# Distance to the site's neighbours and change in volume per atom of point defects in crystals that contain oxygen

Below are 16 point defects in crystals that contain oxygen with their distance to the site's neighbours and change in volume per atom. All values were calculated with SevenNet-0 using SevenNet.

| crystal | crystal structure | defect | mean distance to neighbours (Å) | change in volume (%) |
|---|---|---|---|---|
| Ba2CaOsO6 | Fm-3m | Cs-doped, cell of 40 atoms | 3.106 | 0.77 |
| BiVO4 | I4_1/a | Si-doped, cell of 24 atoms | 2.139 | −7.77 |
| AlInO3 | R32 | 25% Cd | 2.323 | 6.79 |
| YTaO4 | C2/c | Sr-doped, cell of 24 atoms | 2.533 | 3.84 |
| ZrHf3O8 | Amm2 | F-doped, cell of 24 atoms | 2.129 | 0.26 |
| CaWO4 | I4_1/a | Lu-doped, cell of 24 atoms | 2.352 | −5.66 |
| InO | I4/mmm | 10% Pb | 2.343 | 1.27 |
| NaLiNb2O6 | R3 | Cl-doped, cell of 40 atoms | 2.326 | 3.72 |
| WO3 | P6/mmm | 11.1% Si | 1.771 | 6.65 |
| ZrHfSi2O8 | I-4m2 | B-doped, cell of 48 atoms | 1.504 | −1.44 |
| BaZrO3 | cubic perovskite | 25% Fe | 2.073 | −3.04 |
| V2ZnO6 | C2 | Hf-doped, cell of 36 atoms | 1.941 | 0.78 |
| Ba2HfRuO6 | Fm-3m | 16.7% N | 2.095 | 2.28 |
| NbAlO4 | C2/m | 25% Sn | 2.082 | 1.42 |
| La2O3 | C2/m | 25% Ba, −4.5% biaxial strain in the (11-20) plane | 2.678 | 4.58 |
| SiO2 | P3_121 | 5.56% N | 1.689 | 0.93 |

- Distance to the site's neighbours ranges from 1.504 Å for B-doped ZrHfSi2O8 to 3.106 Å for Cs-doped Ba2CaOsO6.
- Distance to the site's neighbours does not follow change in volume per atom in any clear way across these crystals.
- The mean distance to the site's neighbours is 1.902 Å among the 3 crystals that contain zirconium and 2.260 Å among the rest.
- Compare Cs-doped Ba2CaOsO6 and Hf-doped V2ZnO6: change in volume per atom 0.77 % and 0.78 %, distance to the site's neighbours 3.106 Å and 1.941 Å. Similar in one, clearly apart in the other.